**Mean nearest-neighbour distance and elastic constant C13 for a set of crystals of space group P4/mmm**

For 10 crystals of space group P4/mmm, the following table gives the mean nearest-neighbour distance and elastic constant C13 as calculated with PET-OMat-S in UPET.

```
crystal   mean nearest-neighbour distance (Å)  C13 (GPa)
BaZrGa6                                2.9896       35.5
MnCo3                                  2.4509      125.1
Al7Pb                                  2.8799       45.3
MgNbPt2                                2.8013      118.7
CrMoC2                                 2.1170      117.7
Ta3Si5                                 2.7451      128.3
TaNbN2                                 2.2185      134.9
MnFe3Pt2                               2.5808      152.1
Zn4As2S                                2.5650       28.1
Li2GaPTe                               2.5667       10.3
```

In this table, the mean nearest-neighbour distance does not follow the elastic constant C13 in any clear way. Although MgNbPt2 and CrMoC2 share almost the same elastic constant C13 (118.7 GPa and 117.7 GPa), their mean nearest-neighbour distance is clearly different, 2.8013 Å and 2.1170 Å.